**The change in volume per atom and distance to the site's neighbours of point defects in crystals that contain antimony from calculation**

For 6 point defects in crystals that contain antimony, the table gives the change in volume per atom and distance to the site's neighbours as calculated with LDA in CP2K.

```
crystal     crystal structure                      defect  change in volume (%)  mean distance to neighbours (Å)
GaInSbP                  P3m1                    11.1% Sn                  0.45                            2.661
Ge2BiSbTe5                R3m                      25% Cu                 -1.32                            2.501
InSb                 wurtzite                    6.25% Cd                 -0.71                            2.760
NiSnSb2                   R3m  Fe-doped, cell of 28 atoms                 -1.59                            2.435
Sb2Te2Se                 R-3m  Br-doped, cell of 35 atoms                  0.14                            3.060
Cd2Sn2Sb3P                 C2                    8.33% Bi                  1.52                            2.937
```

Crystals with a larger distance to the site's neighbours tend to have a larger change in volume per atom. Compared with GaInSbP with 11.1% Sn, InSb with 6.25% Cd has the larger distance to the site's neighbours (2.760 Å against 2.661 Å), yet its change in volume per atom is smaller, at -0.71 % against 0.45 %. Among these crystals, Cd2Sn2Sb3P with 8.33% Bi has the largest change in volume per atom, at 1.52 %, and Fe-doped NiSnSb2 the smallest change in volume per atom, at -1.59 %.